### Change in volume per atom and maximum gap near the Fermi level for point defects in crystals that contain indium

The following change in volume per atom and maximum gap near the Fermi level of 10 point defects in crystals that contain indium come from calculations I ran in VASP with r2SCAN.

```
crystal,crystal structure,defect,change in volume (%),max. gap near the Fermi level (eV)
Cs2InAgF6,Fm-3m,8.33% O,-3.0,1.97
Al4InSb5,R3m,"Si-doped, cell of 30 atoms",-1.8,1.24
AlGa4InP6,R3,"Si-doped, cell of 24 atoms",-0.5,1.59
Sc4InN5,R-3m,"O-doped, cell of 30 atoms",-0.2,0.93
In3CuP2Te2,P-4m2,"Ge-doped, cell of 32 atoms",0.7,0.37
Sc3InN4,P2/c,8.33% Ca,1.6,1.56
Al3GaIn2Sb6,Cm,16.7% Te,2.4,0.54
Al5InP6,C222,"Te-doped, cell of 24 atoms",2.5,1.71
Al2Ga3InN6,Pm,"Pb-doped, cell of 24 atoms",5.7,1.04
InBO3,R-3c,25% Si,6.8,2.61
```

For these crystals, change in volume per atom and maximum gap near the Fermi level appear unrelated. The maximum gap near the Fermi level ranges from 0.37 eV for Ge-doped In3CuP2Te2 to 2.61 eV for InBO3 with 25% Si.